For 17 crystals that contain hafnium we have calculated the mean nearest-neighbour distance and density with LDA, and the runs were done in SIESTA. The results are tabulated below. No calculation was needed for the mean atomic mass, which is fixed by the formula.

```
crystal,mean atomic mass (u),mean nearest-neighbour distance (Å),density (g/cm³)
MgHfF6 (R-3),39.6,1.946,4.40
HfSnSe2S2 (P-3m1),86.5,2.616,6.31
Zr2HfSe6 (P-31m),92.8,2.653,6.45
ZrHfSe4 (P2_1/m),97.6,2.648,6.87
HfTi3Si2Ge2 (Pm),65.4,2.521,7.07
Sr2HfRuO6 (P4/mbm),55.1,2.094,7.49
BaCaHf2O6 (P4/mmm),63.0,2.191,7.75
SrHfSb6 (P4/mmm),124.6,3.180,7.96
HfTe2 (P6_3/mmc),144.6,2.863,8.42
HfSn2O6 (I4/mmm),56.9,2.185,8.75
HfTi2Mo3N6 (P3m1),53.8,2.143,9.08
HfCrSb2 (P-3m1),118.5,2.723,9.30
HfSnO4 (P4/mmm),60.2,2.178,9.34
Hf5SiN8 (F-43m),73.8,1.985,10.25
Hf3TiH8 (I4/mmm),49.3,1.946,10.28
HfNbC2 (P4/mmm),73.9,2.243,10.77
Hf5NbN6 (P-3m1),89.1,2.219,13.42
```

Density runs from 4.40 g/cm³ for MgHfF6 up to 13.42 g/cm³ for Hf5NbN6. No obvious pattern links the mean nearest-neighbour distance of these crystals to their density. Nearly matching mean nearest-neighbour distance values, 2.191 Å for BaCaHf2O6 and 2.219 Å for Hf5NbN6, sit alongside a clear difference in density, 7.75 g/cm³ against 13.42 g/cm³.